Below are band gap, density and lattice parameter a of 8 crystals of space group Imm2 that contain sulfur, calculated with LDA using SIESTA 5.4.2. Only the mean atomic mass is not calculated. It is fixed by the formula.

| crystal | band gap (eV) | density (g/cm³) | mean atomic mass (u) | a (Å) |
|---|---|---|---|---|
| NbMo3S8 | 0.000 | 5.2 | 53.1 | 3.17 |
| Mo3SnS8 | 0.000 | 5.1 | 55.3 | 3.20 |
| Zn5TeSe2S2 | 0.944 | 5.1 | 67.7 | 3.96 |
| Ta3NbS8 | 0.000 | 7.0 | 74.4 | 3.26 |
| Ta3SnS8 | 0.000 | 6.8 | 76.5 | 3.35 |
| MgCdHg3S5 | 0.475 | 6.2 | 89.9 | 4.11 |
| Cd5TeSe2S2 | 0.332 | 5.6 | 91.2 | 4.26 |
| Hg5TeSe2S2 | 0.000 | 8.0 | 135.3 | 4.30 |

Of all entries, Hg5TeSe2S2 has the largest lattice parameter a (4.30 Å) and NbMo3S8 the smallest (3.17 Å). As a rule, the entries with a higher mean atomic mass are also those with a larger lattice parameter a.

Ta3NbS8 and Zn5TeSe2S2 go against this: Ta3NbS8 has the higher mean atomic mass of the two (74.4 u against 67.7 u), yet its lattice parameter a is smaller, 3.26 Å against 3.96 Å. A mean lattice parameter a of 4.17 Å holds for the 3 crystals that contain selenium, against 3.42 Å for the rest.

LDA usually gives volumes slightly smaller than measured, and so densities slightly too high.